Calculated mean nearest-neighbour distance, Fermi velocity, density of states near the Fermi level and formation energy across crystals that contain tellurium

The table lists the mean nearest-neighbour distance, Fermi velocity, density of states near the Fermi level and formation energy of 6 crystals that contain tellurium, which we calculate with vdW-DF-cx in VASP 6.6.1.

| crystal | mean nearest-neighbour distance (Å) | mean Fermi velocity (×10⁵ m/s) | DOS within 0.2 eV of the Fermi level (states/eV per atom) | formation energy (eV/atom) |
|---|---|---|---|---|
| BeTe (NiAs type) | 2.6770 | 5.345 | 0.17 | 0.04 |
| CrAgTe2 (P-3m1) | 2.8121 | 4.107 | 0.29 | -0.04 |
| BeTe (rock salt) | 2.6731 | 6.654 | 0.31 | 0.06 |
| CrCuTe2 (P-3m1) | 2.7574 | 4.166 | 0.31 | -0.03 |
| CrAuTe2 (P-3m1) | 2.8081 | 5.209 | 0.37 | 0.03 |
| InTe (rock salt) | 3.0928 | 9.837 | 0.47 | -0.30 |

The mean nearest-neighbour distance ranges from 2.6731 Å for BeTe (rock salt) to 3.0928 Å for InTe. A larger mean nearest-neighbour distance tends to go with a lower formation energy in this set.

CrAuTe2 and CrCuTe2 run against this tendency: CrAuTe2 has the larger mean nearest-neighbour distance of the two (2.8081 Å against 2.7574 Å), yet its formation energy, 0.03 eV/atom, is higher than that of CrCuTe2, -0.03 eV/atom. Going down the group in CrCuTe2 2.7574 Å, CrAgTe2 2.8121 Å, CrAuTe2 2.8081 Å, the mean nearest-neighbour distance does not move in one direction only.